# Ionisation energy, electron affinity and minimum direct gap of films that contain lead

Below, 12 films that contain lead with their ionisation energy, electron affinity and minimum direct gap, each value calculated at the HSE06@PBE level in GPAW 26.7.0. All calculations use structures relaxed previously with PBEsol.

```
crystal         crystal structure                     film  ionisation energy (eV)  electron affinity (eV)  minimum direct gap (eV)
CaPbF4(010)                P2_1/m                    7.5 Å                     7.7                    1.61                    6.192
CsPbBr3(010)                 Pnma                    4.5 Å                     7.0                    2.26                    4.710
MoPbO4(001)                I4_1/a                    6.0 Å                     7.9                    3.45                    4.511
CdPbSeS(11-20)                R3m                    4.0 Å                     5.6                    3.17                    2.908
MgPbO2(100)                P4/nmm                    6.0 Å                     5.5                    2.86                    2.650
PbI2(001)                  rutile                    7.1 Å                     6.0                    3.76                    2.283
CaPbTeS(11-20)                  –    9 Å, S at the surface                     4.9                    2.81                    2.152
Pb2TeS(010)                  C2/m                    4.4 Å                     5.1                    3.08                    2.136
PbSe(001)               rock salt                    6.1 Å                     4.6                    3.01                    1.596
GePbSeS(110)               Pmn2_1                    7.6 Å                     4.4                    3.40                    1.367
Pb2SeS(110)                P4/mmm                    9.0 Å                     4.6                    3.53                    1.019
SnPbTe2(110)                    –  10 Å, Sn at the surface                     4.1                    3.59                    0.495
```

Of all entries, CaPbF4(010) has the largest minimum direct gap, at 6.192 eV. SnPbTe2(110) has the smallest, at 0.495 eV. Sorting by minimum direct gap roughly sorts by ionisation energy as well, with a larger minimum direct gap usually meaning a higher ionisation energy. CaPbF4(010) and MoPbO4(001) do not fit the tendency. The minimum direct gap of CaPbF4(010) is larger (6.192 eV against 4.511 eV), while its ionisation energy is lower (7.7 eV against 7.9 eV).